# Calculated lattice parameter c, c-axis product of resistivity and mean free path and mean nearest-neighbour distance of crystals of the WC type

Below are 10 crystals of the WC type. For each, the lattice parameter c, c-axis product of resistivity and mean free path and mean nearest-neighbour distance were calculated. The calculations used PBEsol in VASP 6.6.1.

| crystal | c (Å) | c-axis product of resistivity and mean free path (×10⁻¹⁶ Ω m²) | mean nearest-neighbour distance (Å) |
|---|---|---|---|
| HfTi | 4.7707 | 12.273 | 2.965 |
| AgPt | 4.7504 | 12.848 | 2.758 |
| InAg | 4.5565 | 11.615 | 2.925 |
| AlAg | 4.3753 | 11.860 | 2.762 |
| GaAg | 4.3513 | 10.240 | 2.767 |
| CoOs | 4.0507 | 6.024 | 2.534 |
| FeRu | 4.0127 | 3.892 | 2.506 |
| AlRu | 3.8761 | 4.713 | 2.546 |
| WP | 3.1925 | 8.145 | 2.448 |
| PtTe | 3.1510 | 6.770 | 2.804 |

The lattice parameter c tends to follow the c-axis product of resistivity and mean free path. It is mostly larger where the c-axis product of resistivity and mean free path is larger. PtTe and FeRu break the tendency. With 6.770 ×10⁻¹⁶ Ω m², the c-axis product of resistivity and mean free path of PtTe is larger than the 3.892 ×10⁻¹⁶ Ω m² of FeRu. Its lattice parameter c, 3.1510 Å, is smaller than the 4.0127 Å of FeRu. The tendency fails for WP and CoOs too. With 8.145 ×10⁻¹⁶ Ω m² against 6.024 ×10⁻¹⁶ Ω m², WP has the larger c-axis product of resistivity and mean free path. Its lattice parameter c, 3.1925 Å, is smaller than the 4.0507 Å found for CoOs. One element moves down a group in the series AlAg 11.860 ×10⁻¹⁶ Ω m², GaAg 10.240 ×10⁻¹⁶ Ω m², InAg 11.615 ×10⁻¹⁶ Ω m². The c-axis product of resistivity and mean free path neither rises nor falls all the way. The crystals that contain silver number 4. They have a mean c-axis product of resistivity and mean free path of 11.641 ×10⁻¹⁶ Ω m². For the rest it is 6.970 ×10⁻¹⁶ Ω m². The c-axis product of resistivity and mean free path is largest for AgPt and smallest for FeRu. The values are 12.848 ×10⁻¹⁶ Ω m² and 3.892 ×10⁻¹⁶ Ω m².